Calculated values, rev-vdW-DF2 in VASP: volume per atom, density and formation energy for 8 crystals that contain sulfur, one row per crystal. Unlike the other columns, the mean atomic mass is not computed but read off the formula.

```
crystal              mean atomic mass (u)  volume per atom (Å³)  density (g/cm³)  formation energy (eV/atom)
Sn2SbS2Br3 (Cmc2_1)                 82.88                 29.36             4.69                       −0.71
ZnHgSeS (R3m)                       94.25                 24.67             6.34                       −0.45
Sn5Se7S3 (P3m1)                     82.84                 25.28             5.44                       −0.38
Mg2Hg2Te2SeS (P4mm)                102.00                 24.57             6.89                       −0.54
In4SeS (P3m1)                       95.05                 26.45             5.97                       −0.35
SnSeS (Pm)                          76.58                 24.85             5.12                       −0.42
WMoS4 (Cc)                          68.01                 17.88             6.32                       −1.01
GeSb2Te2S2 (R-3m)                   90.78                 25.81             5.84                       −0.09
```

As a rough rule, a higher density comes with a smaller volume per atom in these crystals. Compare In4SeS and SnSeS. The density of In4SeS is higher (5.97 g/cm³ against 5.12 g/cm³), and still its volume per atom is larger (26.45 Å³ against 24.85 Å³).

Why is In4SeS denser than SnSeS despite the larger volume per atom? Its mean atomic mass is higher: 95.05 u compared with 76.58 u. That accounts for it. Similar density, different volume per atom: ZnHgSeS has 6.34 g/cm³ and 24.67 Å³, WMoS4 has 6.32 g/cm³ and 17.88 Å³.